Table of density of states near the Fermi level and degree of spin polarisation near the Fermi level for crystals of space group I-4m2 that contain oxygen

The table holds calculated density of states near the Fermi level and degree of spin polarisation near the Fermi level. It covers 6 crystals of space group I-4m2 that contain oxygen. The method is PBE, and the program is SIESTA. The column of mean atomic mass comes from the chemical formula alone.

| crystal | DOS within 0.2 eV of the Fermi level (states/eV per atom) | degree of spin polarisation (%) | mean atomic mass (u) |
|---|---|---|---|
| CoSbO4 | 0.4 | 50 | 40.78 |
| TiAg2PbO4 | 0.2 | 61 | 66.85 |
| TiTaO4 | 0.7 | 89 | 48.80 |
| NbVO4 | 0.5 | 89 | 34.64 |
| TiVO4 | 0.5 | 97 | 27.13 |
| HfVO4 | 0.6 | 100 | 48.90 |

Where the degree of spin polarisation near the Fermi level is higher, the density of states near the Fermi level is usually higher too. Compare TiVO4 with TiTaO4. The degree of spin polarisation near the Fermi level of TiVO4, 97 %, is higher than the 89 % of TiTaO4. The density of states near the Fermi level of TiVO4, 0.5 states/eV per atom, is lower than the 0.7 states/eV per atom of TiTaO4. This goes against the tendency. The density of states near the Fermi level ranges from 0.2 states/eV per atom for TiAg2PbO4 to 0.7 states/eV per atom for TiTaO4.